In this example we computed the density of states near the Fermi level and work function of 6 films with (110) faces that contain boron. Every calculation used LDA and was run in Quantum ESPRESSO. All structures had been relaxed with PBE before we ran the calculations described here.

<table>
<tr><th>crystal</th><th>film</th><th>DOS within 0.2 eV of the Fermi level (states/eV per atom)</th><th>work function (eV)</th></tr>
<tr><td>VCrBC(110)</td><td>8 Å, Cr at the surface</td><td>0.71</td><td>5.1</td></tr>
<tr><td>TiVBC(110)</td><td>8 Å, Ti at the surface</td><td>0.34</td><td>4.9</td></tr>
<tr><td>V2BC(110)</td><td>8 Å, V at the surface</td><td>0.44</td><td>4.9</td></tr>
<tr><td>TaB(110)</td><td>11 Å, Ta at the surface</td><td>0.54</td><td>4.6</td></tr>
<tr><td>NbVBC(110)</td><td>8 Å, Nb at the surface</td><td>0.38</td><td>4.4</td></tr>
<tr><td>Hf2Ta5B7(110)</td><td>11 Å, Hf at the surface</td><td>0.47</td><td>4.0</td></tr>
</table>

We also compared the density of states near the Fermi level with the work function, but in this table the two showed no clear relation.